Volume per atom, formation energy and maximum atomic spin moment of crystals of space group P4/nmm

This table holds 7 crystals of space group P4/nmm. The volume per atom, formation energy and maximum atomic spin moment shown for each were calculated with PBEsol in the unnamed plane-wave code.

| crystal | volume per atom (Å³) | formation energy (eV/atom) | max. spin moment of an atom (μB) |
|---|---|---|---|
| CoNiPd4 | 13.3 | 0.01 | 2.05 |
| TiMnCo4Sn2 | 13.2 | −0.26 | 3.28 |
| CoPd2IrGe2 | 14.4 | −0.27 | 0.20 |
| NbNiGe2 | 14.6 | −0.44 | 0.24 |
| RuWO5 | 20.7 | −1.44 | 0.08 |
| SmCoBiF | 18.7 | −1.49 | 5.52 |
| YFeAsO | 14.9 | −1.88 | 0.18 |

On the whole, volume per atom falls as formation energy rises in this table, though not in every case. There are exceptions, such as RuWO5 and YFeAsO: RuWO5 has the higher formation energy (−1.44 eV/atom against −1.88 eV/atom), yet its volume per atom is larger (20.7 Å³ against 14.9 Å³). I split the table into the 4 crystals that contain cobalt and the remaining ones. Their mean formation energies are −0.50 eV/atom and −1.25 eV/atom. The formation energy ranges from −1.88 eV/atom for YFeAsO up to 0.01 eV/atom for CoNiPd4.